Logged here are 18 films that contain chlorine with their ionisation energy and band gap, computed at the PBEsol level using GPAW.

| crystal | crystal structure | film | ionisation energy (eV) | band gap (eV) |
|---|---|---|---|---|
| LiCl(001) | rock salt | 15.4 Å | 7.042 | 5.92 |
| Sr3Cl2F4(111) | – | 10 Å, Cl at the surface | 8.597 | 5.34 |
| CsMgCl3(10-10) | P6_3/mmc | 6.2 Å | 6.223 | 5.13 |
| CsHClF(010) | Ima2 | 10.3 Å | 6.634 | 4.99 |
| RbCl(001) | rock salt | 16.3 Å | 6.054 | 4.81 |
| Sr2Ca3Cl10(001) | – | 10 Å, Sr at the surface | 6.233 | 4.75 |
| CsSrCl3(110) | Cmcm | 12.4 Å | 6.696 | 4.72 |
| Na2CdCl4(010) | Pbam | 17.7 Å | 7.159 | 3.80 |
| Cs5RbCl6(10-10) | P-3m1 | 4.2 Å | 4.929 | 3.66 |
| Rb2CdCl4(100) | I4/mmm | 5.2 Å | 6.384 | 3.55 |
| CsTlCl2(001) | – | 14 Å, Tl at the surface | 6.167 | 3.38 |
| Rb4HCl3(110) | P4/mmm | 6.5 Å | 3.957 | 3.03 |
| CsTlICl(110) | P4mm | 13.7 Å | 4.873 | 2.83 |
| NaAgBrCl(11-20) | R3m | 6.1 Å | 5.276 | 2.48 |
| Na2AgCl3(001) | – | 8 Å, Na at the surface | 4.622 | 1.90 |
| Cd2AsCl(11-20) | P3m1 | 6.6 Å | 5.322 | 0.97 |
| Ag5Br2Cl3(100) | Immm | 5.9 Å | 5.373 | 0.52 |
| Rb2CuBr2Cl2(001) | Cmce | 7.1 Å | 5.903 | 0.47 |

Taken across the table, the crystals with the larger band gap mostly show the higher ionisation energy too. It does not hold for Rb4HCl3(110) against Rb2CuBr2Cl2(001): band gap 3.03 eV against 0.47 eV, but ionisation energy 3.957 eV against 5.903 eV, so the ionisation energy of Rb4HCl3(110) is lower.